**Work function, mean nearest-neighbour distance, surface energy and maximum atomic spin moment of films with (001) faces**

The following table gives work function, mean nearest-neighbour distance, surface energy and maximum atomic spin moment for 6 films with (001) faces, as calculated by VASP at the PBEsol level.

| crystal | crystal structure | film | work function (eV) | mean nearest-neighbour distance (Å) | surface energy (J/m²) | max. spin moment of an atom (μB) |
|---|---|---|---|---|---|---|
| Ta2CoO6(001) | P4_2/mnm | 18.0 Å | 5.359 | 1.9352 | 2.292 | 2.5 |
| GdN(001) | rock salt | 4.9 Å | 2.354 | 2.2441 | 0.931 | 6.8 |
| Fe(001) | bcc | 9.8 Å | 4.034 | 2.4018 | 3.006 | 2.9 |
| FeRu(001) | Fd-3m | 3.7 Å | 4.713 | 2.4216 | 2.973 | 2.5 |
| CoPt(001) | P2/m | 12.9 Å | 5.421 | 2.5381 | 2.073 | 1.9 |
| GdP(001) | rock salt | 14.1 Å | 4.033 | 2.7988 | 0.834 | 6.8 |

A larger maximum atomic spin moment mostly goes with a smaller work function. The largest work function in the table is that of CoPt(001) (5.421 eV), the smallest that of GdN(001) (2.354 eV).